Calculated mean nearest-neighbour distance and surface energy of films with (0001) faces that contain cobalt

For 7 films with (0001) faces that contain cobalt, we calculated the mean nearest-neighbour distance and surface energy with MEAM, using LAMMPS, and the results are collected in the table below.

\begin{tabular}{lrrrr}
\hline
crystal & crystal structure & film & mean nearest-neighbour distance (Å) & surface energy (J/m²) \\
\hline
Fe4Co(0001) & R-3m & 8.2 Å & 2.39 & 2.7 \\
Fe4CoNi2(0001) & R-3m & 17.2 Å & 2.42 & 2.4 \\
CoNi3(0001) & P6\_3/mmc & 8.0 Å & 2.46 & 1.6 \\
CoNi2(0001) & CdI2 type & 12.0 Å & 2.46 & 1.6 \\
Co(0001) & hcp & 18.1 Å & 2.48 & 2.1 \\
FeCo2(0001) & CdI2 type & 6.2 Å & 2.51 & 2.0 \\
CoCu2(0001) & P-3m1 & 19.0 Å & 2.52 & 1.2 \\
\hline
\end{tabular}

Crystals with a higher surface energy tend to have a smaller mean nearest-neighbour distance. An exception is Co(0001): its surface energy is higher than that of CoNi3(0001) (2.1 J/m² against 1.6 J/m²), yet its mean nearest-neighbour distance is larger (2.48 Å against 2.46 Å). The surface energy ranges from 1.2 J/m² for CoCu2(0001) up to 2.7 J/m² for Fe4Co(0001). Of the entries, 3 crystals contain iron, and their mean surface energy is 2.4 J/m², whereas the remaining crystals average 1.6 J/m².